For each of 11 crystals of four elements, the table shows the density and effective electron mass. These figures were computed with PBEsol, using VASP 6.6.1.

```json
[
  {"crystal": "Mg2BeCdS4", "structure": "Cm", "density (g/cm³)": 3.0, "electron mass (mₑ)": 0.24},
  {"crystal": "ScGaAsP", "structure": "R3m", "density (g/cm³)": 3.8, "electron mass (mₑ)": 0.54},
  {"crystal": "BaCaSO", "structure": "Cmcm", "density (g/cm³)": 4.1, "electron mass (mₑ)": 0.66},
  {"crystal": "ZnAl4CdSe8", "structure": "C2", "density (g/cm³)": 4.5, "electron mass (mₑ)": 0.18},
  {"crystal": "AlFeAs2O6", "structure": "R3m", "density (g/cm³)": 4.5, "electron mass (mₑ)": 2.95},
  {"crystal": "Mg4Zn3CdTe8", "structure": "R3m", "density (g/cm³)": 4.7, "electron mass (mₑ)": 0.11},
  {"crystal": "Sr2ScNbO6", "structure": "P4/mmm", "density (g/cm³)": 5.2, "electron mass (mₑ)": 0.63},
  {"crystal": "MgZn2Ga2O6", "structure": "R3m", "density (g/cm³)": 5.3, "electron mass (mₑ)": 0.22},
  {"crystal": "CdSi2PbO7", "structure": "C2", "density (g/cm³)": 5.8, "electron mass (mₑ)": 0.37},
  {"crystal": "YbLaAl2O6", "structure": "P-3m1", "density (g/cm³)": 6.3, "electron mass (mₑ)": 0.39},
  {"crystal": "Zr2HfSiO8", "structure": "P-4m2", "density (g/cm³)": 6.8, "electron mass (mₑ)": 0.40}
]
```

- Sorted by density, the crystals show no orderly pattern in their effective electron masses.
- The density is highest for Zr2HfSiO8, at 6.8 g/cm³, and lowest for Mg2BeCdS4, at 3.0 g/cm³.
- Splitting the table helps here. The 7 crystals that contain oxygen have a mean density of 5.4 g/cm³, the others one of 4.0 g/cm³.